Maximum gap near the Fermi level and distance to the site's neighbours, point defects in crystals that contain phosphorus

Below are maximum gap near the Fermi level and distance to the site's neighbours of 10 point defects in crystals that contain phosphorus. All values were calculated with PBE in Quantum ESPRESSO.

```
crystal      crystal structure                      defect  max. gap near the Fermi level (eV)  mean distance to neighbours (Å)
GaIn5P6                   P3m1                    6.67% Sn                               0.256                           2.5823
Ga3As2P                   P3m1  Se-doped, cell of 24 atoms                               0.244                           2.6105
Ga3InP4                  P-43m                    6.25% Si                               0.868                           2.4370
GaInP2                   P-4m2  Mg-doped, cell of 32 atoms                               0.862                           2.5094
AlInP2                     R3m  Mg-doped, cell of 28 atoms                               1.379                           2.5042
AlGaInP3                  P3m1   S-doped, cell of 24 atoms                               1.120                           2.5685
Li3LaSbP                  P3m1                    8.33% Mg                               0.268                           2.9315
Al2GaBP4                    Pm  Te-doped, cell of 32 atoms                               0.881                           2.3153
Li2MgPbP2O8                P-3                     4.17% N                               3.116                           1.6622
GaP                zinc blende                    6.25% Ge                               1.288                           2.4309
```

Distance to the site's neighbours spans from 1.6622 Å for Li2MgPbP2O8 with 4.17% N to 2.9315 Å for Li3LaSbP with 8.33% Mg. Maximum gap near the Fermi level tends to be smaller where distance to the site's neighbours is larger. Compare Mg-doped AlInP2 and Te-doped Al2GaBP4. Mg-doped AlInP2 has a larger distance to the site's neighbours (2.5042 Å vs 2.3153 Å), but its maximum gap near the Fermi level is larger: 1.379 eV vs 0.881 eV.